The following band gap, volume per atom and density values were obtained from unnamed-code calculations with PBE+U. The set comprised 13 crystals of three elements.

```
crystal	band gap (eV)	volume per atom (Å³)	density (g/cm³)
Zn2TeSe (P-4m2)	0.95	26.692	5.2
WMo2S9 (P-3m1)	0.00	25.708	3.6
Ce3ZrO8 (P4/mmm)	2.26	13.014	6.8
SnPbO3 (cubic perovskite)	1.04	14.020	8.9
TiGeO4 (Cmmm)	1.50	10.273	5.0
MgTa2O6 (Amm2)	3.70	17.600	5.1
Si3GeO8 (P4/mmm)	0.88	8.340	4.7
Nb3GeO8 (P4/mmm)	0.00	10.683	6.2
Zn4Te3Se (P-43m)	1.02	28.198	5.3
SrCeO3 (P3m1)	2.18	15.723	5.8
SiGeO4 (F-43m)	4.04	19.243	2.4
ZnCO3 (R-3c)	3.76	9.814	4.2
Zn4TeSe3 (P-43m)	1.06	25.217	5.2
```

The density was highest for SnPbO3 (8.9 g/cm³) and lowest for SiGeO4 (2.4 g/cm³). The data showed no consistent trend between the band gap and the density.